This table contains calculated bulk modulus, density and maximum zone-centre phonon frequency without LO shift for 13 crystals that contain selenium. Method: PET-OMat-S. Code: UPET.

```
crystal,structure,bulk modulus (GPa),density (g/cm³),"max. phonon at Γ, no LO shift (cm⁻¹)"
SrAlGaSe4,P4/nbm,26.0,4.27,384.04
Sn5Te4Se,R-3m,40.5,6.18,145.51
HgCdSe2,P-4m2,42.3,6.44,164.92
Cd4HgSe5,R3m,43.8,5.77,182.41
Sn2PbSe2S,P-3m1,49.0,6.38,183.11
Mg5Zn3Se7S,R3m,49.2,3.72,361.73
Mn3ZnSe3S,Pm,52.1,4.23,270.09
Ag3Se2,P-42_1m,53.1,6.74,167.00
Au2GeSe3,Imm2,54.0,7.44,225.41
Ba2NbAlSe6,P4/mmm,55.4,5.35,214.59
ZnCd2TeSe2,Immm,55.5,6.67,132.52
Mg2Zn4SeS5,P3m1,59.9,3.50,390.53
KGdIr2Se6,P4/mmm,79.3,7.35,303.68
```

Of the crystals listed, KGdIr2Se6 has the highest bulk modulus (79.3 GPa) and SrAlGaSe4 the lowest (26.0 GPa). Sorting by bulk modulus does not bring the values of maximum zone-centre phonon frequency without LO shift into any recognizable order.